### Overview of the calculated band gap, effective hole mass and effective electron mass of crystals with the zinc-blende structure

Listed below are the band gap, effective hole mass and effective electron mass of 6 crystals with the zinc-blende structure, as calculated with GLLB-SC in GPAW. The geometries used here had been obtained beforehand by relaxation with PBE. Unlike the other quantities, the mean atomic mass was not calculated but derived from the formula.

| crystal | mean atomic mass (u) | band gap (eV) | hole mass (mₑ) | electron mass (mₑ) |
|---|---|---|---|---|
| AlN | 20 | 5.98 | 0.72 | 0.412 |
| MgTe | 76 | 4.38 | 0.50 | 0.207 |
| AlP | 29 | 2.83 | 0.39 | 0.340 |
| AlAs | 51 | 2.59 | 0.28 | 0.326 |
| SiC | 20 | 2.54 | 0.35 | 0.305 |
| SiGe | 50 | 1.03 | 0.15 | 0.273 |

- Crystals with a larger band gap tend to have a larger effective hole mass as well.
- The tendency does not hold for AlAs and SiC. With a band gap of 2.59 eV, AlAs exceeds SiC (2.54 eV), but its effective hole mass, 0.28 mₑ, is smaller than that of SiC, 0.35 mₑ.
- The effective hole mass diminishes monotonically as one element is moved down its group: AlN 0.72 mₑ, AlP 0.39 mₑ, AlAs 0.28 mₑ.